# On the band gaps of crystals that contain antimony

In this section we turn to 9 crystals that contain antimony, whose band gaps were calculated with mBJ using VASP 6.6.1 and are set out in the table below. The geometries on which these values rest were obtained earlier by relaxation with PBE. Unlike the other columns, the mean atomic mass requires no calculation of this kind, since it is fixed by the formula alone.

| crystal | mean atomic mass (u) | band gap (eV) |
|---|---|---|
| GeSb2Te3Se (Imm2) | 111.13 | 0.000 |
| AlIn3Sb4 (Amm2) | 107.31 | 0.429 |
| RuSbAs (Pmn2_1) | 99.25 | 0.254 |
| AlIn2SbAs2 (Imm2) | 88.04 | 0.546 |
| Al4BiSb2As (I-42m) | 79.42 | 1.283 |
| NaAg2SbS4 (I-42m) | 61.09 | 1.513 |
| Zr4BiSb3O14 (R-3m) | 52.87 | 2.901 |
| K3SbS4 (Cmc2_1) | 45.91 | 3.226 |
| SbPO5 (C2/c) | 33.25 | 4.072 |

Among these crystals the band gap is largest for SbPO5, at 4.072 eV, and smallest for GeSb2Te3Se, at 0.000 eV. A tendency can be seen between the two properties, in that a higher mean atomic mass usually comes with a smaller band gap. A departure from this tendency is seen for AlIn3Sb4 and RuSbAs. Of the two, AlIn3Sb4 has the higher mean atomic mass, 107.31 u compared with 99.25 u, whereas its band gap, 0.429 eV, is larger than the 0.254 eV of RuSbAs. The 3 crystals that contain arsenic have a mean band gap of 0.694 eV, whereas the others average 2.023 eV.